Crystals of space group P4/nmm that contain bromine: band gap, bulk modulus and elastic constant C13

For 6 crystals of space group P4/nmm that contain bromine the table gives band gap, bulk modulus and elastic constant C13. The numbers were calculated with PBEsol, run in VASP 6.6.1.

```
crystal  band gap (eV)  bulk modulus (GPa)  C13 (GPa)
PbBrF              2.5                  48      39.45
SrBrF              5.0                  46      36.13
BaBrF              4.7                  43      34.82
SrHBr              3.4                  38      28.05
GdBrO              2.9                  31      16.29
LuBrO              4.3                  31       8.02
```

As the bulk modulus goes up, the elastic constant C13 mostly goes up with it. The highest elastic constant C13 belongs to PbBrF, at 39.45 GPa, and the lowest elastic constant C13 to LuBrO, at 8.02 GPa.